### Computed elastic constant C13 and lattice parameter a, crystals of space group P4/mmm that contain antimony

This table collects elastic constant C13 and lattice parameter a for 11 crystals of space group P4/mmm that contain antimony, all obtained from PET-OMat-S calculations in UPET.

| crystal | C13 (GPa) | a (Å) |
|---|---|---|
| Li2InSb | 22.2 | 3.46 |
| FeCo6Sb | 96.5 | 3.65 |
| Al2SbAs | 23.0 | 3.93 |
| FePd6Sb | 124.4 | 3.98 |
| GaPb2SbO6 | 87.3 | 4.00 |
| Mg6SbPN2 | 49.7 | 4.28 |
| Ca6SbPN2 | 21.1 | 4.80 |
| La6AlSb | 32.7 | 4.99 |
| Sr6SbPN2 | 17.0 | 5.15 |
| SrHfSb6 | 45.2 | 5.18 |
| SrHfBi2Sb4 | 44.3 | 5.27 |

The data give no clear link between the lattice parameter a and the elastic constant C13. The lattice parameter a of Al2SbAs, 3.93 Å, is close to that of GaPb2SbO6, 4.00 Å. Their elastic constants C13 differ clearly: 23.0 GPa against 87.3 GPa. FePd6Sb has the highest elastic constant C13 in the table, 124.4 GPa, and Sr6SbPN2 the lowest, 17.0 GPa.